For each of 6 crystals that contain silver, the table shows the density and Poisson's ratio. These are calculated values (LDA, SIESTA 5.4.2).

| crystal | structure | density (g/cm³) | Poisson's ratio |
|---|---|---|---|
| AgAu3 | Cu3Au type | 17.464 | 0.41 |
| Nb3Ag | Fm-3m | 9.392 | 0.40 |
| InAgO2 | R-3m | 7.367 | 0.40 |
| NbAg3 | Fm-3m | 10.548 | 0.38 |
| AlAg | R-3m | 7.078 | 0.37 |
| GaAgTe2 | I-42d | 6.160 | 0.35 |

By density, AgAu3 comes out on top with 17.464 g/cm³ and GaAgTe2 at the bottom with 6.160 g/cm³. The Poisson's ratio mostly goes up with the density. NbAg3 and InAgO2 are an exception. NbAg3 has a higher density than InAgO2 (10.548 g/cm³ and 7.367 g/cm³), but a lower Poisson's ratio (0.38 and 0.40).